## Crystals that contain scandium: calculated Poisson's ratio, density of states near the Fermi level and transverse speed of sound

The Poisson's ratio, density of states near the Fermi level and transverse speed of sound in this table belong to 8 crystals that contain scandium and result from calculations with LDA in VASP.

| crystal | Poisson's ratio | DOS within 0.2 eV of the Fermi level (states/eV per atom) | transverse speed of sound (km/s) |
|---|---|---|---|
| ScN (rock salt) | 0.195 | 0.0 | 6.25 |
| ScP (rock salt) | 0.240 | 0.1 | 4.40 |
| Sc3AlC (Pm-3m) | 0.182 | 0.2 | 5.23 |
| Sc2VN3 (P-3m1) | 0.212 | 0.3 | 6.17 |
| ScInCu2 (Heusler) | 0.306 | 0.4 | 2.64 |
| ScS (rock salt) | 0.271 | 0.5 | 4.10 |
| ScSe (rock salt) | 0.289 | 0.6 | 3.01 |
| ScCd (CsCl type) | 0.307 | 1.1 | 2.43 |

The Poisson's ratio ranges from 0.182 for Sc3AlC up to 0.307 for ScCd. Sort the table by transverse speed of sound, and the Poisson's ratio mostly decreases along it. ScN and Sc3AlC go against the tendency. The transverse speed of sound of ScN is higher (6.25 km/s, compared with 5.23 km/s), and still its Poisson's ratio is higher: 0.195 compared with 0.182.